## Table of mean nearest-neighbour distance and density for crystals of two elements

Using UPET with PET-OMat-S, the mean nearest-neighbour distance and density were calculated for 9 crystals of two elements. The table shows the results. The mean atomic mass follows from the chemical formula alone and did not need any calculation.

```
crystal             mean nearest-neighbour distance (Å)  density (g/cm³)  mean atomic mass (u)
Si4Sn (R-3m)                                     2.4091            3.311                    46
TiO2 (P2_1/c)                                    1.9141            4.432                    27
CaGa2 (Imma)                                     2.8106            4.599                    60
BaZn2 (Imma)                                     2.8936            5.188                    89
Cr3Se4 (C2/m)                                    2.5475            5.577                    67
Fe3Co2 (Fmmm)                                    2.4467            8.289                    57
RhTe2 (Pa-3)                                     2.6904            8.569                   119
FeSn (P2_13)                                     2.6116            8.806                    87
CuPd3 (Cu3Au type)                               2.7374           10.956                    96
```

Of all the crystals listed, CuPd3 has the highest density (10.956 g/cm³) and Si4Sn the lowest (3.311 g/cm³). A higher density mostly goes with a higher mean atomic mass in this table.

The tendency does not hold for Fe3Co2 and BaZn2: Fe3Co2 has the higher density, 8.289 g/cm³ against 5.188 g/cm³, but a lower mean atomic mass, 57 u against 89 u. Why is BaZn2 the less dense crystal when its atoms are heavier than those of Fe3Co2? The volume per atom decides it. It is 28.6 Å³ for BaZn2 and 11.4 Å³ for Fe3Co2, and since density is mean atomic mass over volume per atom, the larger volume wins.